## Crystals of three elements, calculated minimum optical phonon frequency and maximum zone-centre phonon frequency without LO shift

The table lists the minimum optical phonon frequency and maximum zone-centre phonon frequency without LO shift of 18 crystals of three elements, as calculated with SevenNet-l3i5 in SevenNet 0.13.0.

```
crystal            min. optical phonon at Γ (cm⁻¹)  max. phonon at Γ, no LO shift (cm⁻¹)
GeSb2Se4 (I-4m2)                           -111.42                                   144
Zn2TeSe (R3m)                                45.72                                   193
Ga2PtRh (P4/mmm)                             48.71                                   200
ZnRu2Ge (P4/mmm)                             80.17                                   224
InNi3Sn2 (P6/mmm)                            39.56                                   229
GaFe6Sn (P-6m2)                              76.71                                   236
CaCuS2 (P4/mmm)                              36.88                                   256
Fe2CoCu (Pmmm)                               77.82                                   257
LiInTe2 (I-42d)                              39.79                                   311
BePbS2 (R-3m)                              -288.18                                   348
CoPtSi4 (P4/mmm)                            113.98                                   361
Ba3MgSi8 (Cmmm)                            -111.27                                   372
TaNbSi4 (Amm2)                               87.53                                   397
Mo4P2C (P-62m)                               22.03                                   523
Zn3Al2O6 (R3m)                               61.83                                   681
ZrNb3O8 (Cm)                                 48.94                                   779
ReMoO6 (Pmm2)                              -140.89                                   801
NbSb2O6 (Pbca)                             -219.03                                   864
```

No clear relation between maximum zone-centre phonon frequency without LO shift and minimum optical phonon frequency is seen in this table. The highest minimum optical phonon frequency in the table is found for CoPtSi4 (113.98 cm⁻¹), the lowest for BePbS2 (-288.18 cm⁻¹).

In the table of phonon frequencies, imaginary frequencies are listed as negative numbers. Where such a value appears, the structure is not stable in the form given.